Table: maximum gap near the Fermi level and maximum atomic spin moment for point defects in crystals that contain oxygen

For 7 point defects in crystals that contain oxygen, the maximum gap near the Fermi level and maximum atomic spin moment were computed with SCAN in VASP. The table shows them. The geometries come from a prior relaxation with r2SCAN.

```
crystal    crystal structure                               defect  max. gap near the Fermi level (eV)  max. spin moment of an atom (μB)
LuYTa2O8                  C2           Hf-doped, cell of 24 atoms                                 4.4                               0.2
LiHO                       –  Li vacancy, sheet, cell of 23 atoms                                 4.3                               0.2
Sc2Si2O7                C2/m                             16.7% Pb                                 3.4                               0.3
Rb3NbO8                I-42m    Rb interstitial, cell of 25 atoms                                 2.0                               0.5
Li2ZrTeO6                 R3         Te vacancy, cell of 39 atoms                                 1.5                               0.7
LiBO2                 P2_1/c           Cl-doped, cell of 32 atoms                                 2.5                               0.3
SnSiO4               P-42_1m         Sn vacancy, cell of 23 atoms                                 1.6                               0.5
```

In most cases, the crystal with the larger maximum gap near the Fermi level has the smaller maximum atomic spin moment. The maximum gap near the Fermi level ranges from 1.5 eV for the Te vacancy in Li2ZrTeO6 to 4.4 eV for Hf-doped LuYTa2O8.